Table of work function and surface energy for films with (010) faces

The table lists work function and surface energy for 18 films with (010) faces. All values were calculated with PBEsol in VASP 6.6.1.

| crystal | crystal structure | film | work function (eV) | surface energy (J/m²) |
|---|---|---|---|---|
| MoCS(010) | Cmc2_1 | 5.0 Å | 4.647 | 0.0 |
| W3Si4Ge2(010) | C2/m | 4.6 Å | 4.606 | 2.1 |
| ZrTiSiGe(010) | P2_1/m | 5.6 Å | 3.894 | 1.8 |
| TaWSi(010) | Ima2 | 6.0 Å | 4.191 | 3.3 |
| Sc3CoC4(010) | Immm | 8.6 Å | 4.103 | 2.7 |
| Ni2Pd3PtSi3(010) | Amm2 | 15.8 Å | 4.772 | 2.1 |
| MnCoSi(010) | Pnma | 7.2 Å | 4.760 | 2.7 |
| AlSb(010) | Cm | 4.8 Å | 3.884 | 0.5 |
| AgAu3(010) | C2/m | 8.6 Å | 4.888 | 1.2 |
| NbWMo(010) | Fmm2 | 11.3 Å | 4.656 | 3.0 |
| InBi(010) | Immm | 9.3 Å | 4.392 | 0.5 |
| Sb4Te5Se(010) | C2/m | 6.3 Å | 4.828 | 0.5 |
| Ti9Se2(010) | Pbam | 7.7 Å | 3.866 | 1.6 |
| TaNbAsP(010) | Pc | 9.6 Å | 4.225 | 2.2 |
| Au3Pt(010) | C2/m | 5.7 Å | 5.236 | 1.5 |
| OsSe2(010) | Pnnm | 14.9 Å | 4.954 | 1.4 |
| Al3Ga2(010) | Immm | 6.2 Å | 4.492 | 0.8 |
| HfTiN2(010) | C2/m | 13.9 Å | 3.116 | 2.9 |

Work function ranges from 3.116 eV for HfTiN2(010) to 5.236 eV for Au3Pt(010). In this table, surface energy and work function show no clear relation. The mean work function is 3.625 eV over the 3 crystals that contain titanium. Over the others it is 4.576 eV.